For 20 crystals that contain magnesium, the band gap and mean nearest-neighbour distance were computed at the PBEsol level with Quantum ESPRESSO 7.5. The results are collected in the table. Mean atomic masses are obtained from the formulas alone and were not calculated.

| crystal | structure | band gap (eV) | mean atomic mass (u) | mean nearest-neighbour distance (Å) |
|---|---|---|---|---|
| CaMg3CdO5 | Imm2 | 2.302 | 31 | 2.17 |
| Mg3As2 | C2/m | 0.825 | 45 | 2.66 |
| Mg4SiGe3Se12 | R3 | 0.192 | 65 | 2.48 |
| Mg2MoAs2F | P-6m2 | 0.000 | 52 | 2.22 |
| Mg2AsTe2 | P6_3/mmc | 0.000 | 76 | 2.83 |
| Mg3BiH3 | Pm-3m | 1.008 | 41 | 2.64 |
| Mg4Ag4Sb3As | P-43m | 0.000 | 81 | 2.75 |
| Mg2Zn3Se2S3 | R3m | 1.817 | 50 | 2.38 |
| Li2MgMnPd4 | R-3m | 0.000 | 65 | 2.59 |
| Mg4TeSe2S | I-42m | 2.358 | 52 | 2.53 |
| MgCdTe2 | I-42d | 1.495 | 98 | 2.79 |
| Li6MgI8 | Fm-3m | 3.408 | 72 | 2.93 |
| Mg2TeSe | Pmn2_1 | 1.890 | 64 | 2.63 |
| LiMgCdPd | F-43m | 0.000 | 63 | 2.77 |
| Ca3MgO4 | Cmmm | 3.849 | 26 | 2.29 |
| Mg3GaP | Pm-3m | 0.000 | 35 | 2.62 |
| Mg3Cu3Ag2 | C222 | 0.000 | 60 | 2.69 |
| MgZnCd3Te5 | Cm | 0.998 | 106 | 2.73 |
| Mg2MoIN2 | P-6m2 | 0.000 | 50 | 2.32 |
| MgTe | NiAs type | 0.791 | 76 | 2.95 |

The mean nearest-neighbour distance ranges from 2.17 Å for CaMg3CdO5 to 2.95 Å for MgTe. Crystals with a larger mean nearest-neighbour distance tend to have a higher mean atomic mass as well. This tendency is not followed by Mg3As2 and Mg4SiGe3Se12. Although Mg3As2 has the larger mean nearest-neighbour distance (2.66 Å against 2.48 Å), its mean atomic mass is lower (45 u against 65 u). A further exception is given by Mg3GaP and Mg2MoAs2F. The mean nearest-neighbour distance of Mg3GaP (2.62 Å) is larger than that of Mg2MoAs2F (2.22 Å), yet the mean atomic mass of Mg3GaP (35 u) is lower than that of Mg2MoAs2F (52 u). The mean nearest-neighbour distance of MgCdTe2 (2.79 Å) is nearly the same as that of LiMgCdPd (2.77 Å), but the mean atomic mass differs clearly: 98 u against 63 u.

With PBEsol, band gaps are usually obtained smaller than those measured.